## Point defects in crystals that contain germanium: defect formation energy and density of states near the Fermi level

Each row is one of 12 point defects in crystals that contain germanium. The columns hold defect formation energy and density of states near the Fermi level. The values come from r2SCAN calculations run in GPAW 26.7.0.

```
crystal     crystal structure                                             defect  defect formation energy (eV)  DOS within 0.4 eV of the Fermi level (states/eV per atom)
Si5GeC4                    Cm                  Cu interstitial, cell of 31 atoms                         3.819                                                       0.07
Si6GeC5                  Pmm2   Ge-on-C antisite (site 3 of 3), cell of 48 atoms                         3.236                                                       0.07
Si5GeSn2                  R3m         Sn vacancy (site 1 of 2), cell of 31 atoms                         1.757                                                       0.11
GeSn                     P3m1  Sn-on-Ge antisite (site 1 of 3), cell of 24 atoms                        -0.078                                                       0.12
Si3GeSnC3                P3m1                Si-on-Sn antisite, cell of 32 atoms                        -1.902                                                       0.12
Si4GeC                   P3m1         Si vacancy (site 2 of 4), cell of 23 atoms                         3.436                                                       0.16
SiGe                     C2/c                       Ge vacancy, cell of 31 atoms                         1.887                                                       0.18
Ge                       Ia-3                  Ar interstitial, cell of 33 atoms                         3.922                                                       0.19
HfTiSi3Ge                  Cm         Ti vacancy (site 2 of 2), cell of 23 atoms                         2.968                                                       0.28
Pd2Pt2SiGe               Pmmm                       Pt vacancy, cell of 23 atoms                         1.467                                                       0.33
BaAlGe                  P-6m2                   H interstitial, cell of 25 atoms                        -0.776                                                       0.39
Y2Al4FeGe2             I4/mmm                        Y vacancy, cell of 35 atoms                         3.718                                                       0.42
```

The defect formation energy ranges from -1.902 eV for the Si-on-Sn antisite in Si3GeSnC3 to 3.922 eV for the Ar interstitial in Ge. In this table, density of states near the Fermi level and defect formation energy show no clear relation. For the 3 crystals that contain tin, the defect formation energy averages -0.074 eV. For all others it averages 2.631 eV.